For 6 crystals with the fluorite structure we calculated the volume per atom and minimum direct gap with PBE+D3(BJ), using VASP, and collected the results in the table below. The mean atomic mass is included for reference. It follows from the formula and involves no calculation of the crystal.

```
crystal  volume per atom (Å³)  mean atomic mass (u)  minimum direct gap (eV)
CaF2                   13.683                 26.02                      7.5
BeCl2                  17.373                 26.64                      2.0
MgCl2                  20.681                 31.74                      3.8
CdCl2                  23.017                 61.10                      2.4
BaCl2                  32.781                 69.41                      5.6
SrI2                   41.728                113.81                      3.1
```

The volume per atom ranges from 13.683 Å³ for CaF2 to 41.728 Å³ for SrI2. The order by volume per atom and the order by mean atomic mass are identical for every crystal in the table.